A survey of density of states near the Fermi level and volume per atom in crystals of two elements

The following table gathers calculated values of the density of states near the Fermi level and volume per atom for 12 crystals of two elements. All of them come from vdW-DF3-opt1 calculations carried out in Quantum ESPRESSO.

```
crystal     structure  DOS within 0.2 eV of the Fermi level (states/eV per atom)  volume per atom (Å³)
V3Ni2          I4/mmm                                                       0.91                 11.77
AlNi        CsCl type                                                       0.41                 11.79
AlNi            P2_13                                                       0.35                 12.05
V3Ge            Pm-3n                                                       1.57                 13.06
TiSi2            Fddd                                                       0.37                 14.02
MoP2           Cmc2_1                                                       0.17                 14.70
Al7Cu           Fm-3m                                                       0.31                 15.47
Pt2Si    antifluorite                                                       0.59                 15.49
Ta2V           I4/mmm                                                       1.51                 16.16
PbS         CsCl type                                                       0.32                 23.46
LaS         rock salt                                                       0.57                 24.73
HgSe         P6_3/mmc                                                       0.45                 28.48
```

No clear connection between the density of states near the Fermi level and the volume per atom emerges from these data. In this set, no crystal exceeds V3Ge in density of states near the Fermi level (1.57 states/eV per atom), and none falls below MoP2 (0.17 states/eV per atom). The 3 crystals that contain vanadium have a mean density of states near the Fermi level of 1.33 states/eV per atom, the others one of 0.39 states/eV per atom.